The following values of density, volume per atom and formation energy were calculated for 14 crystals of three elements with PBEsol, using VASP 6.6.1. The mean atomic mass is not a calculated result but follows from the formula.

| crystal | structure | density (g/cm³) | mean atomic mass (u) | volume per atom (Å³) | formation energy (eV/atom) |
|---|---|---|---|---|---|
| NaTi2O4 | spinel | 3.797 | 26.1 | 11.416 | -2.8473 |
| W3MoS12 | P4/mmm | 4.300 | 64.5 | 24.916 | -0.0215 |
| Al5Ga3N8 | P1 | 4.384 | 28.5 | 10.799 | -1.1817 |
| ScTi6V | P-6m2 | 4.723 | 47.9 | 16.835 | 0.0988 |
| NaSnN | P6_3mc | 4.974 | 51.9 | 17.326 | -0.1810 |
| Mn2ZnO4 | I4_1/a | 5.346 | 34.2 | 10.615 | -1.6271 |
| La5AlO9 | R3 | 6.193 | 57.7 | 15.472 | -3.4011 |
| TiSn3O6 | P4/mmm | 6.566 | 50.0 | 12.644 | -1.8295 |
| CdBi2O6 | C2/m | 7.733 | 69.6 | 14.945 | -0.8571 |
| Au2BrO3 | R-3m | 8.789 | 87.0 | 16.431 | 0.0385 |
| In3AuPd4 | P-6m2 | 11.088 | 120.9 | 18.103 | 0.0019 |
| Ru4Ge3Pb | R3 | 11.282 | 103.7 | 15.259 | -0.0306 |
| Hf4ZnSn | C2/m | 12.344 | 149.7 | 20.134 | -0.2537 |
| Os4Si3Ge | R3 | 13.909 | 114.7 | 13.697 | -0.2834 |

Crystals with a higher formation energy tend to have a larger volume per atom. The tendency does not hold for Al5Ga3N8 and La5AlO9. The formation energy of Al5Ga3N8 is higher, -1.1817 eV/atom against -3.4011 eV/atom, but its volume per atom, 10.799 Å³, is smaller than that of La5AlO9, 15.472 Å³. The mean formation energy is -1.7539 eV/atom among the 6 crystals that contain oxygen and -0.2314 eV/atom among the others.